## Results for crystals of space group C2/m: Fermi velocity and maximum atomic spin moment

This table collects calculated values of Fermi velocity and maximum atomic spin moment for 8 crystals of space group C2/m. The calculations used PBEsol as implemented in GPAW.

```
crystal,mean Fermi velocity (×10⁵ m/s),max. spin moment of an atom (μB)
NiAu,2.292,0.38
Co2PdPt,3.212,1.88
FeNiRu2,3.444,2.00
FeCo3,2.991,2.44
FeNi,3.004,2.52
FeCo2Pt,2.622,2.68
FeCo2Pd,2.797,2.73
FeAu3,4.121,2.92
```

At 4.121 ×10⁵ m/s, the Fermi velocity of FeAu3 is the highest in the table. At the other end stands NiAu, with 2.292 ×10⁵ m/s. No clear trend links the Fermi velocity to the maximum atomic spin moment here.